# Crystals of space group P6_222 compared by shear modulus, transverse speed of sound and lattice parameter c

The table below lists the calculated shear modulus, transverse speed of sound and lattice parameter c of 10 crystals of space group P6_222. All values were obtained with r2SCAN in the unnamed code.

```
crystal	shear modulus (GPa)	transverse speed of sound (km/s)	c (Å)
NbSi2	152.1	5.2	6.58
MoSn2	80.7	2.9	7.45
WSi2	166.0	4.1	6.61
NbPb2	50.0	2.0	7.62
TaSi2	157.0	4.2	6.55
VSi2	162.8	5.9	6.32
ZnTe	30.3	2.2	9.72
NbGe2	118.2	3.8	6.77
MoSi2	164.8	5.1	6.58
WGe2	109.0	3.0	6.77
```

A larger lattice parameter c usually goes along with a lower transverse speed of sound, although the pattern is not strict. One departure from the rule concerns NbSi2 and TaSi2. Although NbSi2 has the larger lattice parameter c (6.58 Å, compared with 6.55 Å), its transverse speed of sound of 5.2 km/s is higher than the 4.2 km/s of TaSi2. The sequence VSi2 5.9 km/s, NbSi2 5.2 km/s, TaSi2 4.2 km/s exchanges one element for the next one down its group, and the transverse speed of sound decreases steadily along the way. The transverse speed of sound ranges from 2.0 km/s for NbPb2 to 5.9 km/s for VSi2. For the 5 members of the table that contain silicon, the mean transverse speed of sound comes to 4.9 km/s. The other crystals reach a mean of 2.8 km/s.